The table lists the lattice parameter c and Debye temperature of 6 crystals of space group Cm, all calculated with LDA in SIESTA.

```
crystal,c (Å),elastic Debye temperature (K)
AlB2PN2,4.7177,701.2
Mg2TeS,7.3140,218.4
CdSn5O6,7.5451,244.1
ZnCd3Se4,7.2688,196.4
Mg2SeS,6.5590,277.3
B2PN,5.0190,942.4
```

As a rule, though not without exceptions, a higher Debye temperature goes with a smaller lattice parameter c in this table. The tendency does not hold for CdSn5O6 and ZnCd3Se4. The Debye temperature of CdSn5O6 is higher (244.1 K against 196.4 K), but its lattice parameter c is larger (7.5451 Å against 7.2688 Å). The Debye temperature ranges from 196.4 K for ZnCd3Se4 to 942.4 K for B2PN.